# Crystals of space group I-42d: computed minimum optical phonon frequency, volume per atom, density and effective electron mass

We look at 7 crystals of space group I-42d in this table. The minimum optical phonon frequency, volume per atom, density and effective electron mass were calculated with r2SCAN, using VASP.

\begin{tabular}{lrrrr}
\hline
crystal & min. optical phonon at Γ (cm⁻¹) & volume per atom (Å³) & density (g/cm³) & electron mass (mₑ) \\
\hline
InAgSe2 & 24.01 & 28.07 & 5.6 & 0.06 \\
MgHgTe2 & 25.57 & 34.59 & 5.8 & 0.12 \\
Si2GeC & 163.59 & 14.89 & 3.9 & 0.25 \\
MgSiAs2 & 85.98 & 23.37 & 3.6 & 0.35 \\
AgBO2 & 108.06 & 9.25 & 6.8 & 0.48 \\
TiCdN2 & 108.01 & 13.95 & 5.6 & 0.73 \\
MgTiN2 & 274.28 & 12.47 & 3.3 & 0.84 \\
\hline
\end{tabular}

Crystals with a larger volume per atom tend to have a lower minimum optical phonon frequency. The tendency does not always hold. For MgHgTe2 the volume per atom is 34.59 Å³, for InAgSe2 it is 28.07 Å³. The minimum optical phonon frequency of MgHgTe2 is 25.57 cm⁻¹, which is higher than the 24.01 cm⁻¹ of InAgSe2.